Crystals with the zinc-blende structure that contain nitrogen, calculated band gaps

The table below lists the band gaps of 8 crystals with the zinc-blende structure that contain nitrogen, calculated with r2SCAN in VASP 6.6.1. We did not relax the structures with the same method: that step was done with PBEsol. The mean atomic mass is not a result of the calculations. It follows directly from the formula.

| crystal | band gap (eV) | mean atomic mass (u) |
|---|---|---|
| BN | 4.98 | 12.41 |
| AlN | 3.92 | 20.49 |
| GaN | 2.17 | 41.87 |
| GdN | 1.81 | 85.63 |
| FeN | 0.00 | 34.93 |
| HfN | 0.00 | 96.25 |
| MoN | 0.00 | 54.98 |
| InN | 0.00 | 64.41 |

As a rule, the band gap tends to be smaller where the mean atomic mass is higher. An example that does not fit is GdN, whose mean atomic mass (85.63 u) is higher than that of FeN (34.93 u), although its band gap (1.81 eV) is larger than that of FeN (0.00 eV).